### Electron affinity and ionisation energy of films that contain fluorine

The table below contains 8 films that contain fluorine. For each of them it gives the electron affinity and ionisation energy, which were calculated with PBEsol using VASP.

| crystal | crystal structure | film | electron affinity (eV) | ionisation energy (eV) |
|---|---|---|---|---|
| MgCdF4(100) | Cmmm | 13.9 Å | 5.204 | 8.28 |
| CaHF(110) | half-Heusler | 5.7 Å | 0.859 | 4.60 |
| K2NaF3(110) | – | 11 Å, Na at the surface | 1.544 | 6.26 |
| LaSeF(11-20) | P6_3/mmc | 6.3 Å | 2.828 | 4.62 |
| CoF2(100) | rutile | 11.5 Å | 5.755 | 5.90 |
| CsBiBrF5(11-20) | – | 8 Å, Br at the surface | 5.801 | 7.69 |
| CsBiF6(11-20) | – | 8 Å, F at the surface | 6.324 | 9.66 |
| MnF2(001) | rutile | 5.0 Å | 3.082 | 4.60 |

The ionisation energy and the electron affinity tend to go together in this table: a higher ionisation energy usually comes with a larger electron affinity. Not every pair follows the trend. K2NaF3(110), whose ionisation energy is higher than that of MnF2(001) (6.26 eV versus 4.60 eV), has an electron affinity of 1.544 eV, which is smaller than the 3.082 eV found for MnF2(001). CsBiF6(11-20) has the largest electron affinity in this set, 6.324 eV, while CaHF(110) has the smallest, 0.859 eV.